### Point defects in crystals that contain sulfur: density of states near the Fermi level and substitution energy

For 8 point defects in crystals that contain sulfur, the density of states near the Fermi level and substitution energy were calculated in the unnamed code with HSE06. The results are tabulated here.

| crystal | crystal structure | defect | DOS within 0.4 eV of the Fermi level (states/eV per atom) | substitution energy (eV) |
|---|---|---|---|---|
| Cu2GeS3 | Imm2 | Cd-doped, cell of 30 atoms | 0.091 | 0.2 |
| Zr2S | CdI2 type | Se-doped, cell of 27 atoms | 0.328 | 1.0 |
| CuAsS | Pnma | Br-doped, cell of 24 atoms | 0.112 | 1.0 |
| Cu3SbS4 | I-42m | Bi-doped, cell of 32 atoms | 0.088 | 0.8 |
| V5S4 | I4/m | I-doped, cell of 27 atoms | 0.410 | 3.5 |
| TiS | NiAs type | Sn-doped, cell of 36 atoms | 0.427 | 5.4 |
| Nb3S4 | P6_3/m | N-doped, cell of 28 atoms | 0.317 | 1.8 |
| NbS | NiAs type | Cl-doped, cell of 36 atoms | 0.511 | 2.1 |

Cd-doped Cu2GeS3 sits at the bottom in substitution energy with 0.2 eV. Sn-doped TiS sits at the top with 5.4 eV. Where the substitution energy is higher, the density of states near the Fermi level is usually higher too. Bi-doped Cu3SbS4 runs against this: its substitution energy is higher than that of Cd-doped Cu2GeS3 (0.8 eV against 0.2 eV), yet its density of states near the Fermi level is lower (0.088 states/eV per atom against 0.091 states/eV per atom). Mean substitution energy: 0.7 eV for the 3 crystals that contain copper, 2.8 eV for the rest.

Conventions: neutral defects, energies relative to the pure elements for exchanged atoms.